# Results for crystals of three elements: volume per atom, formation energy, minimum direct gap and density

Here are 7 crystals of three elements. For each one we give the volume per atom, formation energy, minimum direct gap and density, calculated with PBEsol in VASP.

```
crystal           volume per atom (Å³)  formation energy (eV/atom)  minimum direct gap (eV)  density (g/cm³)
Mg2CdO3 (P-3m1)                   10.6                      -2.197                     2.17             5.47
LaLuO3 (Pnma)                     14.4                      -3.580                     4.16             8.34
Ca3ZnO4 (Pmm2)                    14.9                      -2.540                     2.15             3.47
CsAgH2 (R-3m)                     16.4                       0.274                     0.48             6.14
Al2In3P5 (I-4m2)                  23.3                      -0.336                     1.21             3.94
Mg3SeS2 (I-4m2)                   23.7                      -1.341                     2.87             2.52
Al5Sb2P3 (R3m)                    23.7                      -0.307                     0.54             3.30
```

- The formation energy spans a range from -3.580 eV/atom for LaLuO3 to 0.274 eV/atom for CsAgH2.
- Compare the minimum direct gap with the formation energy. On the whole, a larger minimum direct gap comes with a lower formation energy.
- Mg3SeS2 and Ca3ZnO4 break the pattern. Mg3SeS2 has the larger minimum direct gap, at 2.87 eV against 2.15 eV. Its formation energy, -1.341 eV/atom, is higher than the -2.540 eV/atom of Ca3ZnO4.
- The mean formation energy is -2.772 eV/atom for the 3 crystals that contain oxygen. It is -0.427 eV/atom for all the others.